Isotopically pure lattice thermal conductivity at 300 K, band gap and effective hole mass for crystals that contain aluminium

This page collects calculated isotopically pure lattice thermal conductivity at 300 K, band gap and effective hole mass for 8 crystals that contain aluminium. The calculations used r2SCAN as implemented in the unnamed plane-wave code.

| crystal | structure | lattice thermal conductivity at 300 K, single isotopes (W/(m K)) | band gap (eV) | hole mass (mₑ) |
|---|---|---|---|---|
| Al2GaIn2N5 | R3m | 64 | 1.09 | 0.446 |
| Al5InP6 | C222 | 33 | 1.95 | 0.428 |
| AlP | zinc blende | 107 | 1.93 | 0.364 |
| Al7Sb2As2P3 | R3m | 28 | 0.49 | 0.314 |
| Al3Sb2As | Imm2 | 45 | 1.35 | 0.227 |
| Al2Ga2InAs5 | Imm2 | 21 | 1.18 | 0.192 |
| AlIn2As2P | Cm | 20 | 1.13 | 0.180 |
| AlGa2In2Sb5 | I-4m2 | 14 | 0.42 | 0.071 |

There is a general tendency for the effective hole mass to be larger in crystals where the isotopically pure lattice thermal conductivity at 300 K is higher. AlP goes against this tendency. Its isotopically pure lattice thermal conductivity at 300 K is higher than that of Al2GaIn2N5 (107 W/(m K) against 64 W/(m K)), yet its effective hole mass is smaller (0.364 mₑ against 0.446 mₑ). Among the 3 crystals that contain antimony, the effective hole mass averages 0.204 mₑ. The other crystals average 0.322 mₑ.

Calculations of this kind do not show whether all of these crystals can be made. Some exist only on paper.